The table below lists the formation energy, density of states near the Fermi level and mean nearest-neighbour distance of 7 crystals that contain tungsten, all calculated with PBE in the unnamed code.

| crystal | structure | formation energy (eV/atom) | DOS within 0.2 eV of the Fermi level (states/eV per atom) | mean nearest-neighbour distance (Å) |
|---|---|---|---|---|
| ZrTa2CrW2 | C2/m | 0.1442 | 0.50 | 2.7288 |
| HfTa2CrW2 | C2/m | 0.0964 | 0.46 | 2.7279 |
| NiIrW2 | Pmmm | -0.1106 | 0.72 | 2.6634 |
| WBiP | Pmn2_1 | 0.2796 | 0.55 | 2.5652 |
| CoWSi2 | P4/mmm | -0.1155 | 0.64 | 2.5482 |
| Ta2CrWN2 | P4mm | -0.7381 | 0.28 | 2.1432 |
| HfWO4 | Cmmm | -2.4469 | 0.76 | 2.0420 |

On the whole, the formation energy was higher where the mean nearest-neighbour distance was larger, although the tendency was not strict. HfTa2CrW2 did not follow this tendency. Its mean nearest-neighbour distance was larger than that of WBiP (2.7279 Å against 2.5652 Å), yet its formation energy was lower, at 0.0964 eV/atom against 0.2796 eV/atom. The mean nearest-neighbour distance ranged from 2.0420 Å for HfWO4 to 2.7288 Å for ZrTa2CrW2, so these two crystals had the smallest and the largest mean nearest-neighbour distance in the set.